## The density, formation energy and mean nearest-neighbour distance of crystals of space group R3m that contain chlorine

Collected here are the density, formation energy and mean nearest-neighbour distance of 8 crystals of space group R3m that contain chlorine, as obtained from PET-OMat-S calculations in UPET 0.3.1.

| crystal | density (g/cm³) | formation energy (eV/atom) | mean nearest-neighbour distance (Å) |
|---|---|---|---|
| CsYBr2Cl2 | 3.553 | -2.14 | 2.923 |
| RbYBr2Cl2 | 3.386 | -2.13 | 2.900 |
| KYBr2Cl2 | 3.151 | -2.12 | 2.884 |
| NaYBr2Cl2 | 3.304 | -2.03 | 2.852 |
| CsGeCl3 | 3.040 | -1.53 | 2.702 |
| Li3AgPCl | 2.629 | -0.77 | 2.388 |
| CrCuAsCl | 4.894 | -0.12 | 2.385 |
| AlCuAsCl | 3.724 | -0.49 | 2.345 |

Where the mean nearest-neighbour distance is larger, the formation energy is mostly lower. An exception to the tendency is found in CrCuAsCl and AlCuAsCl, where the mean nearest-neighbour distance is larger for CrCuAsCl (2.385 Å versus 2.345 Å) while the formation energy of CrCuAsCl is higher (-0.12 eV/atom versus -0.49 eV/atom). CrCuAsCl has the highest formation energy in the table, -0.12 eV/atom, and CsYBr2Cl2 the lowest formation energy, -2.14 eV/atom.